For this part of the report we calculated the maximum gap near the Fermi level and distance to the site's neighbours of 12 point defects in crystals that contain titanium using r2SCAN+D3(BJ)-ATM in the unnamed code, and the results are collected in the table.

```
crystal	crystal structure	defect	max. gap near the Fermi level (eV)	mean distance to neighbours (Å)
Sr3Ti2O7	I4/mmm	Zr-doped, cell of 48 atoms	2.37	2.0451
TiSn3O8	C222	11.1% Sb	3.06	2.0214
Hf3TiO8	P-43m	Nb-doped, cell of 48 atoms	3.64	1.9675
SrTiO3	I4/mcm	Mg-doped, cell of 40 atoms	2.25	2.0270
ZrTiSe2S2	P3m1	Br-doped, cell of 24 atoms	0.32	2.7148
TiZnO3	R-3	Hg-doped, cell of 40 atoms	3.25	2.3142
TiO2	I4_1/amd	Y-doped, cell of 54 atoms	2.34	2.1697
HfTi3O8	Immm	Sn-doped, cell of 36 atoms	2.45	2.0504
HfTi2Pt4Sb4	I-42m	Zr-doped, cell of 44 atoms	1.07	2.7041
ZrTiS4	P-3m1	Bi-doped, cell of 24 atoms	0.64	2.6638
TiS2	CdI2 type	Hf-doped, cell of 27 atoms	0.26	2.5067
ZrHf2TiO8	P-42m	Ta-doped, cell of 48 atoms	3.49	2.1771
```

Of all the crystals in the table, Nb-doped Hf3TiO8 has the largest maximum gap near the Fermi level (3.64 eV) and Hf-doped TiS2 the smallest (0.26 eV). In general, the maximum gap near the Fermi level goes down as the distance to the site's neighbours goes up, although not in every case. This does not hold for Hg-doped TiZnO3 and Mg-doped SrTiO3, though: the distance to the site's neighbours of Hg-doped TiZnO3 is larger (2.3142 Å compared with 2.0270 Å), yet its maximum gap near the Fermi level is larger than that of Mg-doped SrTiO3 (3.25 eV compared with 2.25 eV).